Computed minimum direct gaps of crystals that contain selenium

This table collects calculated minimum direct gaps for 7 crystals that contain selenium. The calculations used HSE06 and were carried out in PySCF 2.15.1. All structures had previously been relaxed with rev-vdW-DF2. Unlike the other columns, the mean atomic mass follows from the formula alone.

| crystal | mean atomic mass (u) | minimum direct gap (eV) |
|---|---|---|
| SnPbTeSe (R3m) | 133.12 | 0.5 |
| WMoTe2Se2 (P3m1) | 115.49 | 1.6 |
| SnPbSeS (Pm) | 109.24 | 1.3 |
| WMoTe2SeS (P3m1) | 107.67 | 1.2 |
| Ge2Sn2TeSe3 (Pm) | 93.40 | 1.0 |
| Ge3SnTeSe3 (Pm) | 87.64 | 1.1 |
| GeSnSe2 (Pmn2_1) | 87.32 | 1.2 |

In this set, the mean atomic mass does not follow the minimum direct gap in any clear way. The largest and smallest values of minimum direct gap are found for WMoTe2Se2 (1.6 eV) and SnPbTeSe (0.5 eV) respectively. The calculations say nothing about whether all of these crystals can be made, and some of them exist only on paper.